## Crystals of space group P4/mmm that contain chlorine: minimum direct gap and mean nearest-neighbour distance

Each row gives one of 10 crystals of space group P4/mmm that contain chlorine. The columns hold the minimum direct gap and mean nearest-neighbour distance, as calculated with PBE in VASP 6.6.1.

```
crystal,minimum direct gap (eV),mean nearest-neighbour distance (Å)
Cs2BaPbCl6,2.855,3.135
NaCuCl2,1.242,2.681
CsSrBrCl2,4.815,3.128
CsCaI2Cl,4.179,3.168
Cs2LiLaCl6,3.462,2.921
CsBaI2Cl,3.865,3.472
CsSrI2Cl,4.088,3.304
LuY2ClO4,2.209,2.344
Ca6SbPCl6,1.757,2.866
Y2ScClO4,2.231,2.325
```

The largest mean nearest-neighbour distance here is 3.472 Å, for CsBaI2Cl. The smallest is 2.325 Å, for Y2ScClO4. Sorting by minimum direct gap roughly sorts by mean nearest-neighbour distance in the same direction. The match is not exact. Compare CsSrBrCl2 with CsBaI2Cl. The minimum direct gap of CsSrBrCl2 is larger, at 4.815 eV versus 3.865 eV. Its mean nearest-neighbour distance, at 3.128 Å versus 3.472 Å, is smaller all the same. Along CsCaI2Cl 3.168 Å, CsSrI2Cl 3.304 Å, CsBaI2Cl 3.472 Å, only one element changes, each time to the next one down its group. The mean nearest-neighbour distance grows with each step.